Here are 10 crystals of space group Cmc2_1, each with its mean nearest-neighbour distance and shear modulus as calculated with PET-OMat-S in UPET.

```json
[
  {"crystal": "Si2Ge3Sn", "mean nearest-neighbour distance (Å)": 2.46, "shear modulus (GPa)": 43.33},
  {"crystal": "AlIn2N3", "mean nearest-neighbour distance (Å)": 2.00, "shear modulus (GPa)": 69.36},
  {"crystal": "CsKTe3", "mean nearest-neighbour distance (Å)": 3.20, "shear modulus (GPa)": 5.43},
  {"crystal": "Ag2GeTe3", "mean nearest-neighbour distance (Å)": 2.69, "shear modulus (GPa)": 11.68},
  {"crystal": "Li2La2Si2Pb", "mean nearest-neighbour distance (Å)": 2.79, "shear modulus (GPa)": 33.63},
  {"crystal": "Ag2SnTe3", "mean nearest-neighbour distance (Å)": 2.80, "shear modulus (GPa)": 10.72},
  {"crystal": "B3P2N", "mean nearest-neighbour distance (Å)": 1.72, "shear modulus (GPa)": 187.79},
  {"crystal": "Al3As2P", "mean nearest-neighbour distance (Å)": 2.42, "shear modulus (GPa)": 42.17},
  {"crystal": "Ag2SiTe3", "mean nearest-neighbour distance (Å)": 2.62, "shear modulus (GPa)": 12.76},
  {"crystal": "Pd3PtGe4", "mean nearest-neighbour distance (Å)": 2.51, "shear modulus (GPa)": 45.15}
]
```

Crystals with a larger mean nearest-neighbour distance tend to have a lower shear modulus. Pd3PtGe4 and Al3As2P run the other way. The mean nearest-neighbour distance of Pd3PtGe4, at 2.51 Å, is larger than the 2.42 Å of Al3As2P, yet the shear modulus of Pd3PtGe4 is higher, at 45.15 GPa against 42.17 GPa.